The lattice parameter a and density of states near the Fermi level in this table belong to 11 crystals of space group R3m that contain tellurium and result from calculations with r2SCAN+D3(BJ) in VASP. You do not need a calculation for the mean atomic mass, since the formula already gives it.

| crystal | a (Å) | DOS within 0.2 eV of the Fermi level (states/eV per atom) | mean atomic mass (u) |
|---|---|---|---|
| NbTeS | 3.51 | 0.989 | 84 |
| GaAgTeSe | 3.72 | 0.670 | 96 |
| Ga3SbTe6 | 4.07 | 0.315 | 110 |
| NbTe2 | 3.68 | 0.927 | 116 |
| GaSbTe2Se | 4.06 | 0.100 | 105 |
| AlBiSb2Te6 | 4.22 | 0.027 | 125 |
| GaAuTeSe | 3.78 | 0.612 | 118 |
| In3SbTe6 | 4.26 | 0.196 | 123 |
| TiTe2 | 3.75 | 0.541 | 101 |
| SnTeS | 3.59 | 0.621 | 93 |
| PdPtTeS | 3.80 | 0.528 | 115 |

The density of states near the Fermi level ranges from 0.027 states/eV per atom for AlBiSb2Te6 up to 0.989 states/eV per atom for NbTeS. In general, a higher density of states near the Fermi level goes with a smaller lattice parameter a in this table. Compare GaAgTeSe and SnTeS: the density of states near the Fermi level is 0.670 states/eV per atom for GaAgTeSe and 0.621 states/eV per atom for SnTeS, while the lattice parameter a is 3.72 Å and 3.59 Å. So GaAgTeSe has the higher density of states near the Fermi level but a larger lattice parameter a.